**Computed formation energy and volume per atom of selected crystals of three elements**

The table lists the formation energy and volume per atom of 10 crystals of three elements. All values were calculated with r2SCAN in GPAW.

| crystal | structure | formation energy (eV/atom) | volume per atom (Å³) |
|---|---|---|---|
| CaTiO3 | Amm2 | -3.367 | 11.6 |
| Cs3ScBr6 | Fm-3m | -2.140 | 43.5 |
| InFeO3 | R3c | -1.664 | 11.5 |
| TaNb2N3 | R32 | -1.342 | 10.8 |
| NbAlRu2 | P4/mmm | -0.655 | 14.6 |
| Cu2HgCl4 | I-42m | -0.651 | 24.0 |
| TiSiGe | F222 | -0.438 | 14.9 |
| Be2CdGe2 | P4/nmm | 0.297 | 15.6 |
| W2GeSn3 | Cm | 0.404 | 18.4 |
| Ge3Sn2C7 | P3m1 | 1.026 | 12.8 |

The formation energies and the volumes per atom of these crystals appear unrelated. The largest volume per atom in the table belongs to Cs3ScBr6, with 43.5 Å³. The smallest belongs to TaNb2N3, with 10.8 Å³.